### Volume per atom, minimum direct gap and effective electron mass across crystals of space group Imm2

The volume per atom, minimum direct gap and effective electron mass of 8 crystals of space group Imm2 were calculated with PBEsol in GPAW 26.7.0 and are gathered in the table that follows.

| crystal | volume per atom (Å³) | minimum direct gap (eV) | electron mass (mₑ) |
|---|---|---|---|
| KLiGe2 | 35.145 | 0.9 | 0.57 |
| CsRbPdBr5F | 30.597 | 0.7 | 0.62 |
| Cd3TeSeS | 28.631 | 0.5 | 0.06 |
| Cd2PbS3 | 27.531 | 1.8 | 0.62 |
| Lu4Cu4Se7S | 24.650 | 1.3 | 0.24 |
| SnSiO4 | 20.904 | 2.8 | 0.71 |
| HfSi2SnO8 | 10.161 | 2.8 | 0.33 |
| ZnSiO3 | 8.805 | 2.5 | 0.33 |

The volume per atom and the minimum direct gap largely move against each other, and a smaller minimum direct gap is found mostly among the crystals whose volume per atom is larger. Among the crystals that break the pattern are KLiGe2 and Cd3TeSeS, where a larger volume per atom for KLiGe2 (35.145 Å³ against 28.631 Å³) goes with a larger minimum direct gap (0.9 eV against 0.5 eV). The volume per atom ranges from 8.805 Å³ for ZnSiO3 to 35.145 Å³ for KLiGe2.